**Distance to the site's neighbours and substitution energy for point defects in crystals that contain tellurium**

Calculations with PBE+D3(BJ) in GPAW provided the distance to the site's neighbours and substitution energy for the 15 point defects in crystals that contain tellurium in the following table.

```
crystal      crystal structure                      defect  mean distance to neighbours (Å)  substitution energy (eV)
GaTe                     P-6m2  Ge-doped, cell of 32 atoms                             2.69                     1.196
WTeS                      P3m1   P-doped, cell of 36 atoms                             2.44                    -0.019
CrSiTe3                    R-3  Ga-doped, cell of 30 atoms                             2.55                     0.049
Ga4TeSe2S                 P3m1  Pb-doped, cell of 32 atoms                             2.76                     1.465
Mo4Te3Se2S3               P3m1  Fe-doped, cell of 36 atoms                             2.52                     1.712
GaCuSb2Te5                P3m1  Bi-doped, cell of 36 atoms                             3.02                     0.323
Pt3Te2Se4                 P3m1   I-doped, cell of 36 atoms                             2.73                     0.594
Mo2TeS3                   P3m1  Bi-doped, cell of 24 atoms                             2.90                     1.174
ZrHfTeSe3                   Pm  In-doped, cell of 24 atoms                             2.80                     3.227
W4Te3S5                   P3m1  Mo-doped, cell of 36 atoms                             2.44                    -0.205
WMoTeS3                   P3m1  Re-doped, cell of 24 atoms                             2.54                     1.321
HfPt2Te5Se                P3m1  Bi-doped, cell of 36 atoms                             2.78                     0.113
Al4TeSeS2                 P3m1  Si-doped, cell of 32 atoms                             2.34                     1.888
WMoTeSe3                  P3m1   I-doped, cell of 36 atoms                             2.79                     0.807
Nb4TeSe7                  P3m1  Sb-doped, cell of 36 atoms                             2.81                     3.351
```

In this set of crystals, the substitution energy does not follow the distance to the site's neighbours in any clear way. At 3.351 eV, the substitution energy of Sb-doped Nb4TeSe7 is the highest in the table, while Mo-doped W4Te3S5 has the lowest, -0.205 eV. Split by whether they contain selenium, the crystals give mean values of substitution energy of 1.645 eV for the 8 that do and 0.548 eV for those that do not. A close match in distance to the site's neighbours does not mean a close match in substitution energy: In-doped ZrHfTeSe3 and Bi-doped HfPt2Te5Se have 2.80 Å and 2.78 Å, but 3.227 eV and 0.113 eV. The defects are neutral, and their energies are for atoms exchanged with the pure elements.